### Calculated mean nearest-neighbour distance and surface energy for films that contain titanium

We calculated the mean nearest-neighbour distance and surface energy of 9 films that contain titanium with SevenNet-l3i5, using SevenNet, and the results are collected in the table.

```json
[
  {"crystal": "TiNbO4(100)", "crystal structure": "I-4m2", "film": "7.8 Å", "mean nearest-neighbour distance (Å)": 1.9080, "surface energy (J/m²)": 0.608},
  {"crystal": "BaSrTiO4(100)", "crystal structure": "I4mm", "film": "3.9 Å", "mean nearest-neighbour distance (Å)": 2.0869, "surface energy (J/m²)": 0.649},
  {"crystal": "TiVO4(100)", "crystal structure": "P-42_1m", "film": "4.6 Å", "mean nearest-neighbour distance (Å)": 1.8093, "surface energy (J/m²)": 0.680},
  {"crystal": "KLaTi2O6(100)", "crystal structure": "I-42m", "film": "11.1 Å", "mean nearest-neighbour distance (Å)": 2.0035, "surface energy (J/m²)": 0.720},
  {"crystal": "TiO2(100)", "crystal structure": "C2/m", "film": "17.3 Å", "mean nearest-neighbour distance (Å)": 1.8595, "surface energy (J/m²)": 0.727},
  {"crystal": "TiPtGe(110)", "crystal structure": "half-Heusler", "film": "6.4 Å", "mean nearest-neighbour distance (Å)": 2.5488, "surface energy (J/m²)": 1.367},
  {"crystal": "TiAl2(010)", "crystal structure": "Cmmm", "film": "18.2 Å", "mean nearest-neighbour distance (Å)": 2.7327, "surface energy (J/m²)": 1.446},
  {"crystal": "TiNbSi4(110)", "crystal structure": "F222", "film": "4.1 Å", "mean nearest-neighbour distance (Å)": 2.6474, "surface energy (J/m²)": 1.567},
  {"crystal": "Ti2GaSi(010)", "crystal structure": "Pmc2_1", "film": "5.1 Å", "mean nearest-neighbour distance (Å)": 2.5377, "surface energy (J/m²)": 1.732}
]
```

- Of all the crystals listed, TiAl2(010) has the largest mean nearest-neighbour distance (2.7327 Å) and TiVO4(100) the smallest (1.8093 Å).
- As a rule, though not a strict one, the crystals with a higher surface energy are also those with a larger mean nearest-neighbour distance.
- TiO2(100) does not fit this tendency: its surface energy is higher than that of BaSrTiO4(100) (0.727 J/m² against 0.649 J/m²), yet its mean nearest-neighbour distance is smaller (1.8595 Å against 2.0869 Å).
- Another case runs against the tendency. TiVO4(100) has a higher surface energy than TiNbO4(100), 0.680 J/m² compared with 0.608 J/m², but its mean nearest-neighbour distance of 1.8093 Å is smaller than the 1.9080 Å found for TiNbO4(100).